Calculated values of density of states near the Fermi level, formation energy and mean nearest-neighbour distance for crystals that contain iridium

The table below gives the density of states near the Fermi level, formation energy and mean nearest-neighbour distance for 13 crystals that contain iridium. All values were obtained from r2SCAN calculations carried out in VASP 6.6.1.

```
crystal     structure  DOS within 0.2 eV of the Fermi level (states/eV per atom)  formation energy (eV/atom)  mean nearest-neighbour distance (Å)
NiPtIr2Si4         Pm                                                        0.2                      -0.691                                2.377
Pt3IrSi4           Pm                                                        0.2                      -0.741                                2.409
HfNbIr6         Fm-3m                                                        0.5                      -0.800                                2.773
Al3Cu3Ir2        P3m1                                                        0.3                      -0.414                                2.469
Ir3Te5Se           Cm                                                        0.2                      -0.371                                2.605
Ti3Cu5IrW        Amm2                                                        0.6                      -0.086                                2.576
Al3Cu2Ir         Fmm2                                                        0.3                      -0.300                                2.416
Pt6RhIr         P-6m2                                                        1.8                       0.103                                2.719
HfTlIrRu        F-43m                                                        0.2                      -0.365                                2.808
CoIrAsP          Pmm2                                                        0.6                      -0.236                                2.365
PtIr             Cmmm                                                        1.1                       0.216                                2.672
Ir6Si2Ge          P-6                                                        0.9                      -0.244                                2.407
Al4Ni2RhIr       Pmm2                                                        0.4                      -0.888                                2.500
```

With a mean nearest-neighbour distance of 2.808 Å, HfTlIrRu stands at the upper end of the range, while CoIrAsP, at 2.365 Å, marks the lower end. The density of states near the Fermi level does not follow the mean nearest-neighbour distance in any clear way across the table. A comparison of Pt3IrSi4 and Ir6Si2Ge reveals a clear difference in density of states near the Fermi level (0.2 states/eV per atom and 0.9 states/eV per atom) despite nearly equal values of the mean nearest-neighbour distance (2.409 Å and 2.407 Å).